I calculated the density, minimum direct gap and volume per atom of 19 crystals that contain sulfur with PBE+D3, using SIESTA 5.4.2, and collected the results in the table below. Unlike the other columns, the mean atomic mass needs no calculation beyond the formula.

| crystal | structure | density (g/cm³) | minimum direct gap (eV) | volume per atom (Å³) | mean atomic mass (u) |
|---|---|---|---|---|---|
| BaS | rock salt | 4.28 | 2.5 | 32.84 | 84.70 |
| RbK5S6 | Amm2 | 2.11 | 1.8 | 31.00 | 39.44 |
| Cd2SeS | R3m | 5.16 | 0.8 | 27.01 | 83.96 |
| Mg3HgTeS3 | Cm | 4.01 | 1.1 | 25.72 | 62.16 |
| CdS | wurtzite | 4.74 | 1.4 | 25.33 | 72.23 |
| Ga4TeSeS2 | P3m1 | 4.54 | 0.4 | 25.14 | 68.70 |
| CdHgS2 | P-4m2 | 6.25 | 0.4 | 25.06 | 94.28 |
| Cd2HgS3 | P6_3mc | 5.79 | 0.7 | 24.91 | 86.93 |
| Al4Se3S | P3m1 | 3.18 | 2.2 | 24.59 | 47.11 |
| Ga7InSe4S4 | Cm | 4.44 | 0.9 | 24.46 | 65.44 |
| Ga2SeS | P-6m2 | 4.34 | 0.9 | 23.94 | 62.62 |
| BaAg2S2 | P-3m1 | 5.79 | 1.1 | 23.93 | 83.44 |
| Ba3In2S3O3 | Imm2 | 4.97 | 0.9 | 23.85 | 71.44 |
| MgS | P6_3mc | 2.03 | 3.5 | 23.00 | 28.18 |
| Ga2S3 | Cc | 3.60 | 1.7 | 21.76 | 47.13 |
| Zn3HgS4 | Pm | 5.13 | 1.3 | 21.26 | 65.62 |
| ZnS | P6_3mc | 4.07 | 2.4 | 19.87 | 48.72 |
| Mg5ZnS6 | P4/mmm | 2.99 | 1.9 | 17.57 | 31.61 |
| CuH4C5SN3 | P2_1 | 2.08 | 1.3 | 11.53 | 14.41 |

The density ranges from 2.03 g/cm³ for MgS up to 6.25 g/cm³ for CdHgS2. On the whole, a higher density goes with a higher mean atomic mass in this table. Compare Zn3HgS4 with BaS. With 5.13 g/cm³ against 4.28 g/cm³, Zn3HgS4 has a higher density, yet its mean atomic mass of 65.62 u is lower than the 84.70 u of BaS. Although its atoms are heavier, BaS is less dense than Zn3HgS4. Its volume per atom is 32.84 Å³, compared with 21.26 Å³ for Zn3HgS4. Density is the mean atomic mass over the volume per atom, so the larger volume accounts for the difference. The mean density comes to 5.49 g/cm³ over the 4 crystals that contain cadmium, and to 3.84 g/cm³ over all others. Whether each of these crystals can be made is not something these calculations can tell. A few exist only on paper.